A data brief on crystals that contain indium: formation energy, volume per atom and Young's modulus

Listed here are 15 crystals that contain indium together with their formation energy, volume per atom and Young's modulus. The values come from r2SCAN calculations run in VASP. The mean atomic mass in the table follows from the chemical formula alone.

```
crystal,structure,mean atomic mass (u),formation energy (eV/atom),volume per atom (Å³),Young's modulus (GPa)
Sc5InN6,P4/mmm,35,-1.8202,11.69,363.0
VInO4,Cmcm,38,-2.3056,13.61,117.0
ScInN2,Pmc2_1,47,-1.0206,15.01,128.0
CuInS2,P-4m2,61,-0.6474,21.21,73.5
AlIn2AsP2,Cm,66,-0.4788,24.62,96.1
AlInAs2,P-4m2,73,-0.4996,25.48,91.8
In2AsP,P4/mmm,84,-0.1100,21.91,98.1
In4SbP3,Amm2,84,-0.2884,27.98,77.1
In2CdSnAs3P,Cm,90,-0.2885,27.70,74.4
In4SbAsP2,P-42m,90,-0.3050,28.64,74.8
InAs,wurtzite,95,-0.3869,28.49,72.5
In4SbAs2P,P-42m,95,-0.3190,29.38,69.3
AlGa2In3Sb6,P31m,103,-0.2071,32.09,66.7
InPd,CsCl type,111,-0.5573,17.53,93.0
LaIn,CsCl type,127,-0.6523,31.00,58.6
```

On the whole, the Young's modulus and the volume per atom move in opposite directions: a higher Young's modulus mostly goes with a smaller volume per atom. Compare AlInAs2 with CuInS2: the Young's modulus is 91.8 GPa for AlInAs2 and 73.5 GPa for CuInS2, so AlInAs2 has the higher Young's modulus. Its volume per atom, however, is larger, 25.48 Å³ against 21.21 Å³.

In2AsP and InPd also run against the tendency: In2AsP has the higher Young's modulus (98.1 GPa against 93.0 GPa), yet its volume per atom is larger (21.91 Å³ against 17.53 Å³). The highest Young's modulus in the table belongs to Sc5InN6, at 363.0 GPa, and the lowest to LaIn, at 58.6 GPa.